**Comparing density of states near the Fermi level, change in volume per atom and distance to the site's neighbours across point defects in crystals that contain sulfur**

For this part of the report we calculated the density of states near the Fermi level, change in volume per atom and distance to the site's neighbours of 9 point defects in crystals that contain sulfur using PBE in Quantum ESPRESSO 7.5, and the results are collected in the table.

| crystal | crystal structure | defect | DOS within 0.4 eV of the Fermi level (states/eV per atom) | change in volume (%) | mean distance to neighbours (Å) |
|---|---|---|---|---|---|
| CoNi2S4 | I4_1/amd | Ag-doped, cell of 28 atoms | 0.571 | 4.22 | 2.41 |
| Cd4Se3S | Pm-3m | 25% In | 0.138 | 1.85 | 2.85 |
| ZrHfS3O | Amm2 | F-doped, cell of 24 atoms | 0.129 | 1.41 | 2.36 |
| Co3S4 | Fd-3m | 6.25% Se | 0.650 | 1.00 | 2.34 |
| Nb3S2O2 | Pm | 12.5% P | 0.414 | 0.88 | 2.45 |
| Hf2S | P6_3/mmc | 25% Zr, −0.8% biaxial strain in the (0001) plane | 0.466 | 0.52 | 2.64 |
| Co9S8 | Fm-3m | P-doped, cell of 34 atoms | 0.454 | 0.05 | 2.12 |
| ScS | R-3m | 6.25% Ti, +3% biaxial strain in the (111) plane | 0.617 | −0.54 | 2.60 |
| ZrS | Pmmn | 25% Hf, +1% biaxial strain in the (100) plane | 0.596 | −1.55 | 2.67 |

The distance to the site's neighbours ranges from 2.12 Å for P-doped Co9S8 up to 2.85 Å for Cd4Se3S with 25% In. We looked for a link between the change in volume per atom and the distance to the site's neighbours, but in this table there is no clear one. On average, the distance to the site's neighbours is 2.29 Å for the 3 crystals that contain cobalt and 2.60 Å for the rest.